The minimum direct gap, ionisation energy and electron affinity of 8 films that contain aluminium were computed with PBEsol+D3(BJ). VASP was used for all runs, and the table shows the results. All structures come from an earlier relaxation with PBEsol.

```
crystal,crystal structure,film,minimum direct gap (eV),ionisation energy (eV),electron affinity (eV)
AlN(10-10),wurtzite,13.5 Å,2.807,5.7,3.022
AlBN2(11-20),P3m1,8.6 Å,2.724,5.2,2.457
AlGaInP3(11-20),P3m1,4.0 Å,2.079,5.7,3.770
GaAlAs2(010),Pmc2_1,6.9 Å,1.346,5.2,3.872
AlGa3In2As6(10-10),P31m,6.1 Å,1.206,5.2,4.438
Al3InSb3As(11-20),R3m,4.3 Å,1.035,4.3,3.458
AlGaAsN(11-20),P3m1,10.6 Å,0.338,4.5,4.184
Al2Ga2In2Sb3As3(10-10),–,"7 Å, Sb at the surface",0.148,4.1,3.915
```

The largest minimum direct gap belongs to AlN(10-10), at 2.807 eV. The smallest belongs to Al2Ga2In2Sb3As3(10-10), at 0.148 eV. In general, a larger minimum direct gap goes with a higher ionisation energy. An exception to the trend: AlBN2(11-20) has a larger minimum direct gap than AlGaInP3(11-20) (2.724 eV against 2.079 eV), but a lower ionisation energy (5.2 eV against 5.7 eV).